Computed values of transverse speed of sound and shear modulus across crystals that contain cadmium

Listed below are 6 crystals that contain cadmium together with their transverse speed of sound and shear modulus. Each value is the result of an rVV10 calculation performed in the unnamed code.

| crystal | structure | transverse speed of sound (km/s) | shear modulus (GPa) |
|---|---|---|---|
| CdTe | rock salt | 1.664 | 19 |
| ZnCdC2N4 | R-3m | 2.227 | 22 |
| ZnCdC2N4 | P-3m1 | 2.268 | 22 |
| La2MnCdO6 | R-3 | 2.291 | 35 |
| CaCdPF | P4/nmm | 2.325 | 24 |
| SrCdPF | P4/nmm | 2.351 | 28 |

At the two ends of the range in shear modulus are CdTe, with 19 GPa, and La2MnCdO6, with 35 GPa. Crystals with a higher transverse speed of sound tend to have a higher shear modulus as well, although the relation is not strict. One departure from the trend concerns CaCdPF and La2MnCdO6. With a transverse speed of sound of 2.325 km/s, CaCdPF lies above La2MnCdO6 at 2.291 km/s, but its shear modulus, 24 GPa, is lower than that of La2MnCdO6, 35 GPa.